Here we collect calculated values of the lattice parameter a and Young's modulus for 20 crystals with the rock-salt structure. Every value comes from r2SCAN+rVV10 calculations run in VASP.

```
crystal   a (Å)  Young's modulus (GPa)
TlI      6.9680                   17.8
NaF      4.5505                  106.5
TiAs     5.1655                  184.5
ZnO      4.2649                  195.7
VN       4.1036                  457.5
CdS      5.4409                  104.1
YSb      6.1921                  101.1
CsH      6.3034                   16.9
HfN      4.5049                  429.8
CO       3.9479                  318.4
ZrSi     5.3919                  132.3
SnSe     5.9767                   83.3
SnS      5.7803                   86.0
LiCl     5.0748                   63.8
CdO      4.7079                  148.6
ScN      4.4996                  407.3
TiC      4.3251                  471.5
RbH      5.9530                   21.9
ZrN      4.5807                  397.9
YBi      6.2967                   92.6
```

The Young's modulus ranges from 16.9 GPa for CsH up to 471.5 GPa for TiC. There is a tendency, rather than a strict rule, for a higher Young's modulus to accompany a smaller lattice parameter a. Compare YSb with LiCl. The Young's modulus is 101.1 GPa for YSb and 63.8 GPa for LiCl, so YSb has the higher Young's modulus, but its lattice parameter a is larger: 6.1921 Å against 5.0748 Å.